Table of elastic constant C12, Debye temperature and mean nearest-neighbour distance for crystals that contain hafnium

For 20 crystals that contain hafnium, the elastic constant C12, Debye temperature and mean nearest-neighbour distance were calculated with SevenNet-l3i5 in SevenNet 0.13.0. The results are listed in the table below.

```json
[
  {"crystal": "HfGe2SnO8", "structure": "I-4", "C12 (GPa)": 169.3, "elastic Debye temperature (K)": 447.3, "mean nearest-neighbour distance (Å)": 1.851},
  {"crystal": "HfGeO4", "structure": "I-4m2", "C12 (GPa)": 86.6, "elastic Debye temperature (K)": 407.4, "mean nearest-neighbour distance (Å)": 1.951},
  {"crystal": "Hf2SiGe3N8", "structure": "R-3m", "C12 (GPa)": 182.8, "elastic Debye temperature (K)": 447.9, "mean nearest-neighbour distance (Å)": 1.995},
  {"crystal": "HfTiInCuO6", "structure": "R3", "C12 (GPa)": 139.0, "elastic Debye temperature (K)": 376.7, "mean nearest-neighbour distance (Å)": 2.005},
  {"crystal": "HfCrN2", "structure": "P-6", "C12 (GPa)": 201.9, "elastic Debye temperature (K)": 328.4, "mean nearest-neighbour distance (Å)": 2.007},
  {"crystal": "HfZn2SnO6", "structure": "R3", "C12 (GPa)": 133.2, "elastic Debye temperature (K)": 450.3, "mean nearest-neighbour distance (Å)": 2.022},
  {"crystal": "HfTi2CN2", "structure": "I4mm", "C12 (GPa)": 178.9, "elastic Debye temperature (K)": 642.6, "mean nearest-neighbour distance (Å)": 2.130},
  {"crystal": "HfTi2CN2", "structure": "P-3m1", "C12 (GPa)": 143.2, "elastic Debye temperature (K)": 627.1, "mean nearest-neighbour distance (Å)": 2.178},
  {"crystal": "HfCrN2", "structure": "P4/mmm", "C12 (GPa)": 193.4, "elastic Debye temperature (K)": 412.4, "mean nearest-neighbour distance (Å)": 2.188},
  {"crystal": "Hf2NbO6", "structure": "P-3m1", "C12 (GPa)": 175.5, "elastic Debye temperature (K)": 486.2, "mean nearest-neighbour distance (Å)": 2.191},
  {"crystal": "Sr2HfSnO6", "structure": "P4/m", "C12 (GPa)": 94.3, "elastic Debye temperature (K)": 499.5, "mean nearest-neighbour distance (Å)": 2.193},
  {"crystal": "HfO2", "structure": "fluorite", "C12 (GPa)": 106.8, "elastic Debye temperature (K)": 484.0, "mean nearest-neighbour distance (Å)": 2.198},
  {"crystal": "HfMo2N3", "structure": "P-3m1", "C12 (GPa)": 254.1, "elastic Debye temperature (K)": 461.1, "mean nearest-neighbour distance (Å)": 2.209},
  {"crystal": "SrHf2CdO6", "structure": "Fm-3m", "C12 (GPa)": 82.8, "elastic Debye temperature (K)": 448.6, "mean nearest-neighbour distance (Å)": 2.232},
  {"crystal": "HfTa2C3", "structure": "I4/mmm", "C12 (GPa)": 240.2, "elastic Debye temperature (K)": 504.4, "mean nearest-neighbour distance (Å)": 2.238},
  {"crystal": "BaSr2Hf3O9", "structure": "P-3m1", "C12 (GPa)": 95.0, "elastic Debye temperature (K)": 480.4, "mean nearest-neighbour distance (Å)": 2.241},
  {"crystal": "BaCaHf2O6", "structure": "P4/mmm", "C12 (GPa)": 83.6, "elastic Debye temperature (K)": 473.9, "mean nearest-neighbour distance (Å)": 2.246},
  {"crystal": "Hf2TiC2N", "structure": "P-3m1", "C12 (GPa)": 142.0, "elastic Debye temperature (K)": 547.6, "mean nearest-neighbour distance (Å)": 2.252},
  {"crystal": "HfWN2", "structure": "P-3m1", "C12 (GPa)": 257.8, "elastic Debye temperature (K)": 390.6, "mean nearest-neighbour distance (Å)": 2.258},
  {"crystal": "Hf2CuPt", "structure": "P4/mmm", "C12 (GPa)": 135.0, "elastic Debye temperature (K)": 190.6, "mean nearest-neighbour distance (Å)": 2.831}
]
```

In this set of crystals, mean nearest-neighbour distance and Debye temperature appear to be unrelated.